Germanium-doped crystals that contain arsenic: distance to the site's neighbours and maximum atomic spin moment

The following table contains calculated values of distance to the site's neighbours and maximum atomic spin moment for 9 germanium-doped crystals that contain arsenic. The calculations were carried out in the unnamed plane-wave code with r2SCAN.

| crystal | crystal structure | defect | mean distance to neighbours (Å) | max. spin moment of an atom (μB) |
|---|---|---|---|---|
| BaNi2As2O8 | R-3 | Ge-doped, cell of 52 atoms | 1.77 | 1.68 |
| MgSnAsP | I2_12_12_1 | Ge-doped, cell of 32 atoms | 2.66 | 0.33 |
| Sr3As2O8 | R-3m | Ge-doped, cell of 26 atoms | 1.75 | 0.22 |
| CdSiAs2 | I-42d | Ge-doped, cell of 32 atoms | 2.52 | 0.21 |
| Cd2Si2As3P | C2 | Ge-doped, cell of 32 atoms | 2.50 | 0.20 |
| BiAs2S4 | P1 | Ge-doped, cell of 28 atoms | 2.67 | 0.17 |
| LaAsO4 | I4_1/a | Ge-doped, cell of 24 atoms | 1.76 | 0.17 |
| LuAsO4 | I4_1/amd | Ge-doped, cell of 48 atoms | 1.75 | 0.16 |
| Sr2As | I4/mmm | Ge-doped, cell of 30 atoms | 3.35 | 0.06 |

A clear link between distance to the site's neighbours and maximum atomic spin moment is not apparent in this set of crystals.